Listed below are 6 crystals of three elements together with their density, degree of spin polarisation near the Fermi level, formation energy and volume per atom. These values were obtained from calculations with r2SCAN performed in VASP.

```
crystal  structure  density (g/cm³)  degree of spin polarisation (%)  formation energy (eV/atom)  volume per atom (Å³)
Ga2NiO4     I4/mmm            5.976                               63                     -1.0338                 10.41
CrSO6       P4/mmm            3.477                                2                     -0.6102                 10.75
SrMnSn2     I4/mmm            5.434                               14                     -0.3378                 29.03
YInCo2        Pmma            7.355                               30                     -0.3189                 18.15
Fe2NiPt       Pmmm           12.017                               57                     -0.2184                 12.63
FeCoNi2       P4mm            8.838                               64                     -0.0363                 10.91
```

Of the crystals in the table, FeCoNi2 had the highest degree of spin polarisation near the Fermi level, at 64 %, and CrSO6 the lowest, at 2 %. A tendency was apparent for the degree of spin polarisation near the Fermi level to be higher in crystals whose density was higher. A comparison of YInCo2 and Ga2NiO4 gave a contrary result: YInCo2 had a higher density (7.355 g/cm³, against 5.976 g/cm³ for Ga2NiO4), but its degree of spin polarisation near the Fermi level was lower (30 %, against 63 %).